# Work function, band gap and surface energy across a set of films that contain zinc

Each row of the table is one of 12 films that contain zinc, and the columns give the work function, band gap and surface energy. These values were obtained by calculation with PBEsol in VASP 6.6.1.

```
crystal         crystal structure    film  work function (eV)  band gap (eV)  surface energy (J/m²)
Zn2PdPt(010)                 Cmcm   8.1 Å               4.679            0.0                   1.70
TiZn3(111)             Cu3Au type   4.5 Å               4.482            0.0                   1.44
ZnCu2(001)                   Cmcm   5.5 Å               4.499            0.0                   1.58
TiZn(110)               CsCl type  10.9 Å               4.325            0.0                   2.12
ZnNiTe2(10-10)              P-3m1  14.6 Å               4.813            0.0                   0.40
LuZnInNi(110)               F-43m   9.1 Å               4.062            0.0                   1.25
ZnO(110)                rock salt  10.6 Å               5.122            0.0                   1.63
Zn2Al3(001)                  Immm   7.1 Å               4.092            0.0                   1.06
ZnAu(10-10)             NiAs type  13.6 Å               4.093            0.0                   0.73
ZnAlPd(110)          half-Heusler   4.1 Å               4.342            0.0                   1.20
Hf4ZnSn(010)                 C2/m   3.6 Å               3.672            0.0                   1.91
Zn2NiCu(110)                 Pmmm   4.2 Å               4.665            0.0                   1.42
```

Plotting surface energy against work function for these crystals would give no clear trend. The highest surface energy belongs to TiZn(110) (2.12 J/m²), the lowest to ZnNiTe2(10-10) (0.40 J/m²). Group the crystals by whether they contain nickel. The 3 that do have a mean surface energy of 1.02 J/m², the others one of 1.49 J/m².